The table below lists the maximum zone-centre phonon frequency without LO shift and net spin moment per atom of 9 crystals of space group Fm-3m, as calculated with r2SCAN in the unnamed code.

| crystal | max. phonon at Γ, no LO shift (cm⁻¹) | net moment per atom (μB) |
|---|---|---|
| Sr2ScRuO6 | 830.7 | 0.30 |
| Ca2ScRuO6 | 877.5 | 0.30 |
| Ba2ScRuO6 | 758.0 | 0.30 |
| Ti3Sn | 249.5 | 0.48 |
| HfVF6 | 653.3 | 0.38 |
| Cs2NaMoF6 | 504.9 | 0.30 |
| Ba2TaFeO6 | 787.8 | 0.50 |
| MnZn6O8 | 598.1 | 0.20 |
| Ba2TaRuO6 | 787.0 | 0.10 |

When the net spin moment per atom is compared with the maximum zone-centre phonon frequency without LO shift across the table, no systematic trend emerges. Of the crystals listed, Ba2TaFeO6 has the largest net spin moment per atom, 0.50 μB, and Ba2TaRuO6 has the smallest net spin moment per atom, 0.10 μB.